We calculated the volume per atom and density for 13 crystals of space group P-6m2 that contain sulfur, using LDA in VASP, and collected the results in the table that follows. The mean atomic mass isn't a result of the calculations. It follows directly from the formula.

```
crystal,volume per atom (Å³),mean atomic mass (u),density (g/cm³)
NaVSeS,16.68,46.2,4.6
Sc2GaInS6,21.06,46.7,3.7
TiSeS,19.07,53.0,4.6
NaNbSeS,18.14,56.7,5.2
TaNbMo2S8,17.71,60.2,5.6
MoSeS,18.17,69.0,6.3
TaNbW2S8,17.75,74.8,7.0
ReMoSe2S2,18.36,84.0,7.6
PtWS4,17.78,84.5,7.9
GaTlS2,23.32,84.6,6.0
ReMoTe2S2,19.68,100.2,8.5
CdPbSeS,30.85,107.7,5.8
TaPbS2,20.86,113.1,9.0
```

There is a tendency here: where the density is higher, the mean atomic mass is usually higher too. The tendency does not hold for every pair. ReMoSe2S2 has the higher density (7.6 g/cm³ against 5.8 g/cm³ for CdPbSeS), yet its mean atomic mass of 84.0 u is lower than that of CdPbSeS, at 107.7 u. Although the atoms in CdPbSeS are heavier than those in ReMoSe2S2, the volume per atom is 30.85 Å³ against 18.36 Å³, and that extra room is what makes CdPbSeS the less dense crystal.